For 14 crystals that contain indium, the table gives the band gaps. These are calculated values, obtained with SCAN in VASP. The crystal structures used here had been relaxed beforehand with r2SCAN. The mean atomic mass is fixed by the composition, so it is given here without any calculation.

```
crystal,structure,band gap (eV),mean atomic mass (u)
La2MgInAg4,P4/mmm,0.00,106.05
In2O3,Ia-3,1.52,55.53
Sc5InN6,C2/m,0.93,35.30
In3As2P,Imm2,0.19,87.55
Y3InP3N,P4/mmm,0.00,61.06
YScIn2N4,Cm,1.51,52.44
Al2InSb3,P3m1,0.80,89.01
AlGaInTe3,C2/m,0.00,99.05
In2TeS,R-3m,0.00,97.32
Ga3InN4,Cm,1.27,47.50
AlIn7As8,P-42m,0.17,89.38
Y3InP4,Pm-3m,0.00,63.18
YSc2In2N5,I4mm,1.06,47.85
In2SeS,P4/mmm,0.00,85.17
```

If we compare two crystals, the one with the larger band gap will in most cases have the lower mean atomic mass. In2O3 and Sc5InN6 go against the tendency. Although the band gap of In2O3 is larger (1.52 eV versus 0.93 eV), its mean atomic mass is higher than that of Sc5InN6 (55.53 u versus 35.30 u). The 3 crystals that contain scandium have a mean band gap of 1.17 eV, the others one of 0.36 eV.